The following data cover 14 crystals of space group P6_3/mmc that contain oxygen. For each, the table gives the density, shear modulus, longitudinal speed of sound and transverse speed of sound, calculated with MACE-MPA-0 in MACE 0.3.16.

```
crystal    density (g/cm³)  shear modulus (GPa)  longitudinal speed of sound (km/s)  transverse speed of sound (km/s)
AlCuO2                 4.9                73.93                               7.354                             3.872
YScO3                  4.4                63.95                               7.195                             3.831
Mg2AlInO5              4.3                55.84                               7.164                             3.621
CuScO2                 4.5                40.79                               6.583                             3.023
Zn4AlGaO7              5.3                49.43                               6.456                             3.064
ScInO3                 5.2                55.64                               6.418                             3.260
Zn2AlInO5              5.5                51.09                               6.360                             3.054
GaCuO2                 6.0                50.71                               5.764                             2.912
LiTaO2                 9.3                97.42                               5.712                             3.244
LaLuO3                 7.4                53.88                               5.151                             2.695
In2Cu2O5               6.1                25.44                               5.096                             2.038
SrO                    4.1                28.94                               5.085                             2.662
In2Cd2O5               6.4                25.65                               4.842                             1.998
Cs3CuO                 4.0                 6.37                               2.229                             1.259
```

The longitudinal speed of sound ranges from 2.229 km/s for Cs3CuO to 7.354 km/s for AlCuO2. As a rule, crystals with a higher longitudinal speed of sound also have a higher transverse speed of sound, though the tendency is not strict. One exception is CuScO2. Its longitudinal speed of sound is higher than that of LiTaO2 (6.583 km/s against 5.712 km/s), yet its transverse speed of sound is lower (3.023 km/s against 3.244 km/s). The 4 crystals that contain aluminium have a mean longitudinal speed of sound of 6.833 km/s. For the others the mean is 5.407 km/s.

These results do not tell us whether every crystal here can be made. A few of them exist only on paper.